## Calculated density and volume per atom of crystals that contain lead

The density and volume per atom of 14 crystals that contain lead in this table come from PBE calculations in the unnamed code. The mean atomic mass is not a calculated result. It follows from the formula.

```
crystal            mean atomic mass (u)  density (g/cm³)  volume per atom (Å³)
TaPb (P4/mmm)                       194            15.17                  21.2
Fe3Pb (Fm-3m)                        94            10.73                  14.5
PbO (NiAs type)                     112            10.29                  18.0
Sn2Pb (I4/mmm)                      148             8.39                  29.3
SnPb5O6 (P4mm)                      104             7.77                  22.3
LiPb2 (P6/mmm)                      140             7.73                  30.2
ZnSi2Pb2 (I4/mmm)                   107             7.71                  23.1
SnPb5Se6 (P4/mmm)                   136             7.59                  29.7
Pb2Se (rutile)                      164             7.52                  36.3
SnPb3Se4 (Cmmm)                     132             7.42                  29.5
CdPb3Te2 (P-6m2)                    165             7.16                  38.2
CaPb2F6 (C2/m)                       63             6.30                  16.6
PbSe2I2 (I4/mmm)                    124             5.92                  34.7
Cs3Pb2S3 (P6/mmm)                   114             2.84                  66.5
```

A smaller volume per atom is mostly found in crystals whose density is higher. Compare LiPb2 and CaPb2F6: the density is higher for LiPb2 (7.73 g/cm³, against 6.30 g/cm³), but the volume per atom is larger (30.2 Å³, against 16.6 Å³). The denser crystal is LiPb2, despite its larger volume per atom. Its mean atomic mass of 140 u, against 63 u for CaPb2F6, outweighs the extra volume.